We look at 9 crystals that contain tellurium in this table. The mean nearest-neighbour distance, formation energy and density were calculated with PET-OMAD-S, using UPET. Unlike the other columns, the mean atomic mass depends only on the formula.

| crystal | structure | mean atomic mass (u) | mean nearest-neighbour distance (Å) | formation energy (eV/atom) | density (g/cm³) |
|---|---|---|---|---|---|
| GaCuTe2 | R-3m | 97.1 | 2.76 | -0.097 | 7.4 |
| ZnCd2Te3 | Pm | 112.2 | 2.71 | -0.379 | 5.8 |
| Zn3CdHgTe5 | Cm | 114.7 | 2.67 | -0.338 | 6.3 |
| Zn4BeTe5 | I-4m2 | 90.9 | 2.58 | -0.383 | 5.6 |
| Lu3CuTe2S3 | P-62m | 104.4 | 2.44 | -0.941 | 5.0 |
| Pb4TeSe3 | C2/m | 149.2 | 3.09 | -0.442 | 8.2 |
| Cd2PbTe2Se | Imm2 | 127.7 | 2.78 | -0.326 | 5.9 |
| Pb5Te4Se | I4/mmm | 162.5 | 3.15 | -0.393 | 8.3 |
| ZnHg4Te4Se | R3m | 145.7 | 2.71 | -0.186 | 7.5 |

GaCuTe2 has the highest formation energy in the table, at -0.097 eV/atom. Lu3CuTe2S3 has the lowest formation energy, at -0.941 eV/atom. Sort the crystals by the density, and the formation energy shows no clear pattern. Calculations like these do not tell us whether all of these crystals can be made. Some exist only on paper.